In the table, 8 crystals of two elements are given with their band gap, density and mean nearest-neighbour distance, which were obtained from HSE06 calculations in the unnamed plane-wave code. The mean atomic mass is not a calculated result but follows from the formula.

| crystal | structure | band gap (eV) | mean atomic mass (u) | density (g/cm³) | mean nearest-neighbour distance (Å) |
|---|---|---|---|---|---|
| InAu | P4/nmm | 0.0 | 155.9 | 12.2 | 2.7932 |
| MoP | WC type | 0.0 | 63.5 | 7.5 | 2.4356 |
| TaNi | P4/nmm | 0.0 | 119.8 | 14.0 | 2.5667 |
| PdRu | P-6m2 | 0.0 | 103.7 | 12.3 | 2.6406 |
| ScN | rock salt | 0.9 | 29.5 | 4.3 | 2.2443 |
| Mg2C | antifluorite | 1.4 | 20.2 | 2.5 | 2.3445 |
| GeC | P6_3mc | 3.0 | 42.3 | 5.9 | 1.9729 |
| MgF2 | rutile | 9.4 | 20.8 | 3.1 | 1.9918 |

In general, the mean nearest-neighbour distance is smaller where the band gap is larger. An exception is found for Mg2C and ScN: the band gap of Mg2C is larger (1.4 eV against 0.9 eV), yet its mean nearest-neighbour distance is larger (2.3445 Å against 2.2443 Å).